Below are density of states near the Fermi level, mean nearest-neighbour distance and density of 7 crystals that contain silicon. The values come from PBEsol calculations run in VASP.

| crystal | structure | DOS within 0.2 eV of the Fermi level (states/eV per atom) | mean nearest-neighbour distance (Å) | density (g/cm³) |
|---|---|---|---|---|
| ZrHfSiC | R3m | 0.351 | 2.4015 | 8.3 |
| TaNbSi4 | Amm2 | 0.416 | 2.5120 | 7.2 |
| Co3PtSi2Ge2 | Pm | 0.418 | 2.3164 | 9.2 |
| Gd2MnFeSi2 | P-4m2 | 1.030 | 2.5417 | 7.6 |
| Zr2V2SiGe | P4mm | 0.477 | 2.6035 | 6.6 |
| TiTaVSi3 | Imm2 | 0.712 | 2.4636 | 6.5 |
| Si4Ge2SnC3 | R3m | 0.164 | 2.0091 | 4.5 |

Sorting by density gives no recognisable pattern in density of states near the Fermi level. At the top of the density range is Co3PtSi2Ge2 with 9.2 g/cm³. At the bottom is Si4Ge2SnC3 with 4.5 g/cm³.